Results for crystals of space group P4/nmm: Poisson's ratio, volume per atom and basal-plane thermal expansion coefficient at 300 K

Calculations with PET-OMAD-S in UPET provided the Poisson's ratio, volume per atom and basal-plane thermal expansion coefficient at 300 K of 10 crystals of space group P4/nmm, which are listed in the table below.

```
crystal  Poisson's ratio  volume per atom (Å³)  basal-plane thermal expansion coefficient at 300 K (×10⁻⁶/K)
NaInSi            0.3155                 24.39                                                            25
NaLiS             0.2112                 17.25                                                            23
WMo               0.3294                 15.52                                                             5
KCdSb             0.2636                 30.99                                                            32
KCdBi             0.2630                 32.82                                                            42
ZrSiO             0.2411                 12.99                                                            11
TaSiAs            0.2557                 15.84                                                             9
NaAlSi            0.2639                 20.55                                                            17
HfSnSe            0.2915                 21.07                                                            14
RbLiS             0.2265                 22.85                                                            35
```

The table shows a tendency for the volume per atom to be larger in crystals whose basal-plane thermal expansion coefficient at 300 K is larger. The comparison of NaLiS with HfSnSe departs from the trend: the basal-plane thermal expansion coefficient at 300 K is 23 ×10⁻⁶/K for NaLiS and 14 ×10⁻⁶/K for HfSnSe, but the volume per atom is 17.25 Å³ and 21.07 Å³, so NaLiS has the smaller value. With 32.82 Å³, the volume per atom of KCdBi is the largest in the table. That of ZrSiO, 12.99 Å³, is the smallest.